Values of outward shift of the neighbours, density of states near the Fermi level, maximum shift of a host atom and defect formation energy in a set of point defects in crystals that contain nitrogen

The table lists the outward shift of the neighbours, density of states near the Fermi level, maximum shift of a host atom and defect formation energy of 8 point defects in crystals that contain nitrogen, calculated with PBEsol in VASP 6.6.1.

| crystal | crystal structure | defect | mean outward shift of neighbours (Å) | DOS within 0.4 eV of the Fermi level (states/eV per atom) | max. shift of a host atom (Å) | defect formation energy (eV) |
|---|---|---|---|---|---|---|
| Ti8CN3 | P-4m2 | N vacancy (site 2 of 2), cell of 23 atoms | 0.035 | 0.70 | 0.08 | 5.06 |
| Ti4MoN5 | C2/m | N vacancy (next to 2 Mo and 4 Ti), cell of 29 atoms | 0.042 | 0.40 | 0.09 | 1.87 |
| HfNb2CN2 | P-3m1 | Nb-on-Hf antisite, cell of 24 atoms | 0.034 | 0.38 | 0.08 | 1.54 |
| Ti4CN3 | R-3m | C-on-N antisite (site 2 of 2), cell of 32 atoms | -0.006 | 0.34 | 0.02 | 1.84 |
| HfTiN2 | Pmmn | Hf-on-Ti antisite, cell of 32 atoms | 0.025 | 0.34 | 0.04 | -0.01 |
| TaWN2 | P-6m2 | Ta vacancy, cell of 35 atoms | 0.070 | 0.29 | 0.09 | 0.02 |
| TaVN2 | P-6m2 | V vacancy, cell of 35 atoms | 0.117 | 0.29 | 0.17 | 4.64 |
| HfTiCN | R3m | C-on-N antisite, cell of 28 atoms | -0.008 | 0.28 | 0.01 | 2.04 |

Values of maximum shift of a host atom range from 0.01 Å for the C-on-N antisite in HfTiCN to 0.17 Å for the V vacancy in TaVN2. Crystals with a larger outward shift of the neighbours tend to have a larger maximum shift of a host atom as well. For the 5 crystals that contain titanium, the mean maximum shift of a host atom comes to 0.05 Å. The other crystals average 0.11 Å.

The defects are neutral, and their energies refer to atoms exchanged with the pure elements.